Films that contain oxygen: surface energy and mean nearest-neighbour distance

Each of the 9 films that contain oxygen in this table has its surface energy and mean nearest-neighbour distance given, calculated with PET-OMAD-S+D3(BJ) in UPET.

<table>
<tr><th>crystal</th><th>crystal structure</th><th>film</th><th>surface energy (J/m²)</th><th>mean nearest-neighbour distance (Å)</th></tr>
<tr><td>TaAlO4(110)</td><td>C2/m</td><td>7.2 Å</td><td>1.213</td><td>1.79</td></tr>
<tr><td>ZrSiO4(001)</td><td>I4_1/a</td><td>5.3 Å</td><td>1.434</td><td>1.73</td></tr>
<tr><td>ZrGeO4(001)</td><td>I4_1/a</td><td>7.9 Å</td><td>1.463</td><td>1.83</td></tr>
<tr><td>Sr2HfTiO6(100)</td><td>I4/m</td><td>5.6 Å</td><td>1.479</td><td>2.00</td></tr>
<tr><td>ScNbO4(100)</td><td>Pmn2_1</td><td>8.5 Å</td><td>1.528</td><td>1.89</td></tr>
<tr><td>HfO2(110)</td><td>Pca2_1</td><td>3.6 Å</td><td>1.642</td><td>1.97</td></tr>
<tr><td>Ta2ZnO6(001)</td><td>C2</td><td>17.5 Å</td><td>1.686</td><td>1.87</td></tr>
<tr><td>SnSiO4(010)</td><td>Cmmm</td><td>9.6 Å</td><td>1.744</td><td>1.84</td></tr>
<tr><td>ZrO2(010)</td><td>P2_1/c</td><td>7.9 Å</td><td>3.021</td><td>2.01</td></tr>
</table>

Crystals with a larger mean nearest-neighbour distance mostly have a higher surface energy too. Sr2HfTiO6(100) and SnSiO4(010) go against this. Sr2HfTiO6(100) has the larger mean nearest-neighbour distance, 2.00 Å to 1.84 Å, while its surface energy of 1.479 J/m² is lower than the 1.744 J/m² of SnSiO4(010).

Sr2HfTiO6(100) (mean nearest-neighbour distance 2.00 Å) and ZrO2(010) (mean nearest-neighbour distance 2.01 Å) are nearly level in mean nearest-neighbour distance. In surface energy they differ clearly, 1.479 J/m² against 3.021 J/m². The surface energy ranges from 1.213 J/m² for TaAlO4(110) up to 3.021 J/m² for ZrO2(010).